Computed Young's modulus, longitudinal speed of sound and formation energy for a set of crystals of three elements

This table contains 16 crystals of three elements. Their Young's modulus, longitudinal speed of sound and formation energy were not taken from experiment but calculated with HSE06 in the unnamed plane-wave code.

```
crystal                    Young's modulus (GPa)  longitudinal speed of sound (km/s)  formation energy (eV/atom)
V6CN2 (P-31m)                              391.0                                 9.0                      -0.954
TiMo3N4 (P-3m1)                            571.4                                 9.0                      -0.694
CaGeO3 (cubic perovskite)                  332.1                                 8.7                      -2.256
GaMoO4 (Cmmm)                              321.6                                 8.2                      -1.843
WMo3N4 (P-3m1)                             621.3                                 8.1                      -0.307
Nb6CN2 (P-31m)                             346.6                                 7.5                      -0.933
TiMoN (Imma)                               275.6                                 7.3                      -0.851
YScO3 (Pmn2_1)                             149.3                                 6.6                      -3.563
NbRuMo2 (F-43m)                            303.0                                 6.4                      -0.070
Nb2Al3Pt (P6_3/mmc)                        280.4                                 6.3                      -0.809
HfTaAl4 (F-43m)                            236.5                                 5.8                      -0.368
MgZnS2 (P3m1)                               67.9                                 5.8                      -1.262
Gd3GaO6 (R3)                               154.7                                 5.4                      -3.040
Hf3VCo4 (Im-3m)                            220.4                                 4.8                      -0.489
CuBiO2 (R-3m)                               68.3                                 4.4                      -0.791
CdPbSe2 (P4/mmm)                            72.2                                 3.5                      -0.551
```

Crystals with a higher Young's modulus tend to have a higher longitudinal speed of sound as well. Against this tendency, the longitudinal speed of sound of HfTaAl4 (5.8 km/s) is lower than that of YScO3 (6.6 km/s), even though the Young's modulus of HfTaAl4 (236.5 GPa) is higher than that of YScO3 (149.3 GPa). A further exception is found for Hf3VCo4 and MgZnS2: the Young's modulus of Hf3VCo4 is higher (220.4 GPa against 67.9 GPa), yet its longitudinal speed of sound is lower (4.8 km/s against 5.8 km/s). The average longitudinal speed of sound differs between the 5 crystals that contain nitrogen (8.2 km/s) and the rest of the table (6.0 km/s).